In this round I calculated volume per atom, band gap and formation energy for 11 crystals that contain zirconium using the unnamed code with PBE, and I list the values here. The column of mean atomic mass is derived from the formula of each crystal rather than calculated.

```
crystal        structure  volume per atom (Å³)  mean atomic mass (u)  band gap (eV)  formation energy (eV/atom)
Zr2NbC3            P-3m1                12.398                 51.90            0.0                       -0.84
ZrHfO4                Pc                11.922                 55.62            3.8                       -3.44
Ba2ZrSnO6         P4/mmm                14.833                 58.06            2.1                       -2.74
ZrHfTi2O8           C222                13.053                 41.12            2.2                       -3.22
Zr3Ru2WSi3          Amm2                16.258                 82.66            0.0                       -0.84
ZrTiN2O               Cc                11.790                 36.62            1.7                       -1.95
Mg2ZrSiO6             R3                10.255                 26.39            4.7                       -2.84
ZrHf3N2             Immm                15.732                109.12            0.0                       -1.21
ZrHf5N6            P-62m                11.841                 88.98            0.0                       -1.64
ZrHfNbN3            Imm2                11.580                 67.44            0.0                       -1.47
K2La2Zr3SnO12       I4mm                14.210                 47.02            3.1                       -2.91
```

Broadly, a crystal with a larger band gap has a lower formation energy in these results. I note an exception in Mg2ZrSiO6 compared with ZrHfTi2O8: its band gap is larger (4.7 eV versus 2.2 eV), while its formation energy is higher (-2.84 eV/atom versus -3.22 eV/atom). Averaged over the 6 crystals that contain oxygen, the band gap is 2.9 eV. For the rest it is 0.0 eV.

Calculations of this kind do not show whether all of these crystals can be made, and some of them exist only on paper.